Calculated work function, density of states near the Fermi level and mean nearest-neighbour distance for films with (010) faces

For 16 films with (010) faces, the work function, density of states near the Fermi level and mean nearest-neighbour distance given here come from PBE calculations run in VASP 6.6.1.

| crystal | crystal structure | film | work function (eV) | DOS within 0.2 eV of the Fermi level (states/eV per atom) | mean nearest-neighbour distance (Å) |
|---|---|---|---|---|---|
| LiBC5(010) | Amm2 | 3.8 Å | 5.7 | 0.171 | 1.4566 |
| MgCu2O3(010) | Pmmn | 19.0 Å | 5.5 | 0.376 | 1.9587 |
| TiIrSi2(010) | Pmc2_1 | 9.3 Å | 4.7 | 0.692 | 2.4057 |
| NiCu2Pt(010) | C2/m | 4.0 Å | 4.7 | 1.504 | 2.5001 |
| TaNb2W2Mo(010) | – | 9 Å, Ta at the surface | 4.7 | 0.856 | 2.7363 |
| AgMo4(010) | Fmmm | 6.6 Å | 4.6 | 0.936 | 2.6588 |
| BeAl2Ni3(010) | Cmmm | 6.0 Å | 4.6 | 0.480 | 2.3437 |
| TaWMo(010) | Cmmm | 20.3 Å | 4.6 | 0.585 | 2.7315 |
| NiPdSi2(010) | P2_1/m | 3.4 Å | 4.6 | 0.528 | 2.2285 |
| Cu2AgSn(010) | P2_1/m | 6.7 Å | 4.5 | 0.324 | 2.6855 |
| Nb2CS(010) | Imm2 | 4.8 Å | 4.4 | 0.692 | 2.2444 |
| CoNiSi2(010) | Pmc2_1 | 5.8 Å | 4.3 | 0.780 | 2.2316 |
| CoCuAg(010) | P2_1/m | 6.7 Å | 4.3 | 0.829 | 2.4555 |
| In2Au3Bi(010) | C2/m | 5.4 Å | 4.2 | 0.495 | 2.9225 |
| ZrHfSi2(010) | Pmc2_1 | 15.9 Å | 3.9 | 0.587 | 2.5815 |
| Zr2HfCN2(010) | Immm | 9.2 Å | 2.5 | 0.243 | 2.2061 |

Among these crystals, the largest work function belongs to LiBC5(010) and the smallest work function to Zr2HfCN2(010). In this set, mean nearest-neighbour distances and work functions vary without any clear connection. CoNiSi2(010) and Zr2HfCN2(010) nearly match in mean nearest-neighbour distance, at 2.2316 Å and 2.2061 Å, while their work functions of 4.3 eV and 2.5 eV are well apart.